### Crystals that contain zinc and their calculated band gap and effective electron mass

GPAW 26.7.0 calculations at the PBEsol level were carried out for 17 crystals that contain zinc, and the resulting band gap and effective electron mass are tabulated below. Prior to these calculations, all structures were relaxed using PBE. The mean atomic mass is not a result of the calculations but follows directly from the formula.

| crystal | structure | band gap (eV) | mean atomic mass (u) | electron mass (mₑ) |
|---|---|---|---|---|
| ZnCO3 | R-3c | 3.479 | 25.08 | 0.641 |
| RbKZn2F6 | Fm-3m | 3.416 | 36.93 | 0.419 |
| ZnCd3Se4 | P3m1 | 0.433 | 89.81 | 0.050 |
| MgZnSiGeO6 | R3 | 3.294 | 28.64 | 0.299 |
| MgZn2HgTe4 | P-4m2 | 0.611 | 108.26 | 0.062 |
| Zn3CdTe4 | P3m1 | 0.683 | 102.37 | 0.065 |
| Zn2SiO4 | I4/mmm | 1.343 | 31.83 | 0.267 |
| Zn4TeSe2S | Aem2 | 1.033 | 72.39 | 0.094 |
| Mg4Zn4Te5Se3 | Pm | 1.062 | 77.10 | 0.115 |
| Mg2ZnCdS4 | I-42m | 2.135 | 44.33 | 0.200 |
| Sc2ZnO4 | spinel | 2.897 | 31.33 | 0.411 |
| ZnIn2O4 | spinel | 1.079 | 51.29 | 0.163 |
| Mg4Zn4TeSe7 | Pm | 0.923 | 64.95 | 0.118 |
| Zn2CdHgS4 | P3m1 | 0.587 | 71.50 | 0.093 |
| Zn3Be3Se2S4 | Cm | 2.710 | 42.45 | 0.207 |
| MgZnCd8Se10 | Pm | 0.519 | 88.93 | 0.058 |
| ZnCd2TeSeS | Pmn2_1 | 0.361 | 88.14 | 0.060 |

The largest effective electron mass in the table is found for ZnCO3 (0.641 mₑ), the smallest for ZnCd3Se4 (0.050 mₑ). Where the effective electron mass is larger, the band gap is, as a rule, larger too. This tendency is not followed by Zn2SiO4 and Mg2ZnCdS4. Although Zn2SiO4 has the larger effective electron mass (0.267 mₑ against 0.200 mₑ), its band gap is smaller (1.343 eV against 2.135 eV). For the 5 crystals that contain oxygen, the effective electron mass averages 0.356 mₑ, whereas the remaining crystals average 0.128 mₑ.